The table lists the band gap and volume per atom of 10 crystals that contain hafnium, which I calculated with r2SCAN+D3(BJ)-ATM in the unnamed plane-wave code.

\begin{tabular}{lrr}
\hline
crystal & band gap (eV) & volume per atom (Å³) \\
\hline
ZrHf3N4 (Cmmm) & 0.0 & 11.6 \\
HfSe2 (P2\_1/c) & 0.9 & 22.9 \\
HfSn2Se3S3 (P3m1) & 1.0 & 24.6 \\
HfSi3O8 (P2/m) & 2.3 & 8.9 \\
ScHfTaO6 (P4\_2nm) & 4.0 & 12.0 \\
BaSrZrHfO6 (P4\_2/mmc) & 4.0 & 14.3 \\
HfO2 (rutile) & 4.5 & 12.5 \\
Sr2HfSiO6 (Fm-3m) & 4.9 & 11.5 \\
HfO2 (Pca2\_1) & 5.0 & 11.1 \\
HfSiO4 (F-43m) & 5.4 & 22.9 \\
\hline
\end{tabular}

Of all entries, HfSiO4 shows the largest band gap, at 5.4 eV, while the smallest band gap belongs to ZrHf3N4, at 0.0 eV. There is no clear pattern connecting the volume per atom with the band gap in these data. Taking the 7 crystals that contain oxygen separately, I get a mean band gap of 4.3 eV. The other crystals average 0.6 eV.